The 9 crystals of three elements in the table were treated with SOGGA in VASP 6.6.1, and their static permittivity, formation energy and electronic permittivity are given as calculated.

```
crystal   structure  static relative permittivity  formation energy (eV/atom)  electronic relative permittivity
Hf3SiO8        Immm                            32                     −3.2686                              4.64
Y3AlO6           R3                            16                     −3.3746                              4.25
YAlO3          R-3c                            49                     −3.3725                              4.31
MgBe3Se4      P-43m                             8                     −0.7710                              5.89
LaScO3        P-6m2                            16                     −3.2210                              4.03
YAl3O6           R3                            14                     −3.1296                              3.79
NaGaSe2       I-42d                            10                     −0.7834                              5.72
Mg3BeSe4      P-43m                             8                     −0.9949                              5.21
LaLuO3        P-6m2                            14                     −3.2412                              3.76
```

The formation energy broadly decreases as the static permittivity increases across the table. Compared with Y3AlO6, Hf3SiO8 has a higher static permittivity (32 against 16) but a higher formation energy (−3.2686 eV/atom against −3.3746 eV/atom), contrary to the trend. MgBe3Se4 has the highest formation energy in the table, at −0.7710 eV/atom, and Y3AlO6 the lowest, at −3.3746 eV/atom.